### Change in volume per atom and distance to the site's neighbours for a set of point defects in crystals that contain germanium

Here are 11 point defects in crystals that contain germanium with their change in volume per atom and distance to the site's neighbours. None of these numbers were measured. They come from r2SCAN calculations run in VASP 6.6.1.

```
crystal      crystal structure                      defect  change in volume (%)  mean distance to neighbours (Å)
Si3Ge4Sn                    Cm  Bi-doped, cell of 32 atoms                   2.5                            2.713
SiGeSn2O8                 Imm2                    16.7% Bi                   2.3                            2.154
Si2GeC                    P3m1  Sb-doped, cell of 36 atoms                   1.9                            2.463
Pd2SiGe                 Pmc2_1                      25% Bi                   5.6                            2.822
Ge                     diamond   B-doped, cell of 32 atoms                  -3.1                            2.138
Si7Ge3                      Cm  Bi-doped, cell of 30 atoms                   2.0                            2.662
Si3Ge5Sn2                  R3m  As-doped, cell of 30 atoms                   0.8                            2.573
Ge2SiN4                    R3m   B-doped, cell of 28 atoms                  -1.9                            1.731
Si5Ge9                     R3m  Sb-doped, cell of 42 atoms                   1.5                            2.622
Co3Pt5Si7Ge                 Pm                    14.3% Al                   1.0                            2.558
Si4GeC3                  P-43m                     16.7% N                  -1.2                            1.979
```

The distance to the site's neighbours ranges from 1.731 Å for B-doped Ge2SiN4 up to 2.822 Å for Pd2SiGe with 25% Bi. The distance to the site's neighbours and the change in volume per atom tend to rise together. Where the distance to the site's neighbours is larger, the change in volume per atom is usually larger too. Not every crystal fits. As-doped Si3Ge5Sn2 has a larger distance to the site's neighbours than SiGeSn2O8 with 16.7% Bi, 2.573 Å against 2.154 Å. Yet its change in volume per atom is smaller, 0.8 % against 2.3 %. Compare SiGeSn2O8 with 16.7% Bi and B-doped Ge. Their distance to the site's neighbours barely differs: 2.154 Å against 2.138 Å. Their change in volume per atom does: 2.3 % against -3.1 %.